Below are 7 crystals that contain lithium with their volume per atom, density and band gap. The values come from LDA calculations run in GPAW. The mean atomic mass is given for reference. It is derived from the formula, not computed.

| crystal | structure | volume per atom (Å³) | density (g/cm³) | band gap (eV) | mean atomic mass (u) |
|---|---|---|---|---|---|
| LiCl | wurtzite | 19.1 | 1.841 | 5.8 | 21.2 |
| Li3Sb | P6_3/mmc | 18.4 | 3.209 | 0.4 | 35.6 |
| Li3BiO4 | I-43m | 9.9 | 6.162 | 1.4 | 36.7 |
| Li2InCd | F-43m | 17.4 | 5.738 | 0.0 | 60.3 |
| LiAgTe | half-Heusler | 21.2 | 6.327 | 0.3 | 80.8 |
| LiPd2Sn | Heusler | 14.8 | 9.471 | 0.0 | 84.6 |
| LiInTe2 | P3m1 | 30.7 | 5.104 | 0.0 | 94.2 |

As a rule here, the band gap is smaller in crystals whose mean atomic mass is higher. Li3BiO4 and Li3Sb go against this. Although Li3BiO4 has the higher mean atomic mass of the two (36.7 u and 35.6 u), its band gap of 1.4 eV is larger than the 0.4 eV of Li3Sb.